**Formation energy and density of crystals of space group Cm**

Here we turn to 12 crystals of space group Cm. Their formation energy and density, as calculated with PET-OMAD-S in UPET 0.3.1, are listed in the table that follows.

| crystal | formation energy (eV/atom) | density (g/cm³) |
|---|---|---|
| TaNb2N3 | −1.3568 | 10.613 |
| Al3InBi3As | 0.0156 | 6.073 |
| Hf2CN | −1.3663 | 13.459 |
| MgZn3Hg2Se6 | −0.5852 | 6.067 |
| Si4Ge3SnC2 | 0.2109 | 4.530 |
| Nb4C4N | −0.3135 | 6.867 |
| Ga6As4PN | −0.2485 | 5.264 |
| Hf2SiGe3N8 | −0.6839 | 7.820 |
| Cd4Ge4As3P5 | 0.0355 | 4.884 |
| BiSb3Te5Se | −0.1675 | 6.926 |
| WMoN2 | −0.5233 | 12.874 |
| ZnHg3Te2S2 | −0.2301 | 7.331 |

The table suggests that the density generally runs against the formation energy: crystals whose formation energy is higher mostly have a density that is lower. ZnHg3Te2S2 is one case that doesn't fit. Its formation energy of −0.2301 eV/atom is higher than the −0.5852 eV/atom of MgZn3Hg2Se6. Its density of 7.331 g/cm³ is higher than the 6.067 g/cm³ of MgZn3Hg2Se6. For the 6 crystals that contain nitrogen, the mean density is 9.483 g/cm³, and for all the others it is 5.969 g/cm³. In the table, Hf2CN has the highest density and Si4Ge3SnC2 the lowest, with values of 13.459 g/cm³ and 4.530 g/cm³ respectively.